Lattice parameter a and formation energy across a set of crystals of space group P4mm

We take 6 crystals of space group P4mm and compare their lattice parameter a and formation energy, calculated with PBE+D3(BJ) using CP2K. The mean atomic mass is not a calculated result. It follows directly from the formula.

| crystal | a (Å) | mean atomic mass (u) | formation energy (eV/atom) |
|---|---|---|---|
| Ca2TeSe | 4.322 | 71.7 | -1.91 |
| Cs2LiAgCl4 | 4.982 | 65.3 | -1.71 |
| TlSbO2 | 3.848 | 89.5 | -0.94 |
| GaAuO2 | 3.779 | 74.7 | -0.36 |
| InAuO2 | 3.978 | 85.9 | -0.27 |
| CaIn2Si2 | 4.378 | 65.2 | 0.11 |

The highest formation energy belongs to CaIn2Si2, at 0.11 eV/atom, and the lowest formation energy to Ca2TeSe, at -1.91 eV/atom. Sorting by lattice parameter a does not put the formation energy in any recognisable order.